**Table of minimum direct gap and mean nearest-neighbour distance for crystals of space group P6_3mc**

We look at 10 crystals of space group P6_3mc. The table gives their minimum direct gap and mean nearest-neighbour distance. The values were calculated in GPAW 26.7.0 with LDA.

| crystal | minimum direct gap (eV) | mean nearest-neighbour distance (Å) |
|---|---|---|
| KSnSb | 0.37 | 3.057 |
| BiTeCl | 0.97 | 2.949 |
| KSnAs | 0.46 | 2.861 |
| KSnP | 0.94 | 2.774 |
| LiZnSb | 0.43 | 2.668 |
| ZrS2 | 1.33 | 2.528 |
| MoTeS | 1.32 | 2.490 |
| Ga4SbP3 | 0.55 | 2.389 |
| TaAlC2 | 1.03 | 2.007 |
| CuCSN | 2.25 | 1.459 |

KSnSb has the largest mean nearest-neighbour distance in the table, 3.057 Å. The smallest mean nearest-neighbour distance belongs to CuCSN, with 1.459 Å. Crystals with a larger mean nearest-neighbour distance mostly have a smaller minimum direct gap.

The trend has exceptions. One is BiTeCl. Its mean nearest-neighbour distance is 2.949 Å, above the 2.668 Å of LiZnSb. But its minimum direct gap, 0.97 eV, is larger than the 0.43 eV of LiZnSb. Consider KSnP 2.774 Å, KSnAs 2.861 Å, KSnSb 3.057 Å. Only one element is replaced, by the next one down the group. The mean nearest-neighbour distance goes up every time.